Listed here are 13 crystals of space group P4_2/mmc together with their lattice parameter c and elastic constant C33, as calculated in VASP 6.6.1 at the PBEsol level.

```
crystal  c (Å)  C33 (GPa)
PbS      7.903      118.6
PbO      6.562      172.0
CuSe     6.229      171.9
PdS      6.089      248.2
PtS      6.068      326.7
CuS      5.930      201.7
NiS      5.695      252.3
AgO      5.477      225.5
PdO      5.341      348.1
CuO      5.101      372.4
TaW3     5.080      522.9
ReW3     5.029      607.7
NiO      4.960      462.0
```

The elastic constant C33 is highest for ReW3, at 607.7 GPa, and lowest for PbS, at 118.6 GPa. There is a broad tendency for the lattice parameter c to fall as the elastic constant C33 rises, with some exceptions.

The tendency does not hold for PtS and AgO. Although PtS has a higher elastic constant C33 (326.7 GPa, against 225.5 GPa for AgO), its lattice parameter c of 6.068 Å is larger than the 5.477 Å of AgO. Likewise, PdS has a higher elastic constant C33 than CuS (248.2 GPa and 201.7 GPa respectively), although its lattice parameter c, 6.089 Å, is larger than the 5.930 Å found for CuS. Among the 5 crystals that contain sulfur, the elastic constant C33 averages 229.5 GPa. Among the remaining crystals it averages 360.3 GPa.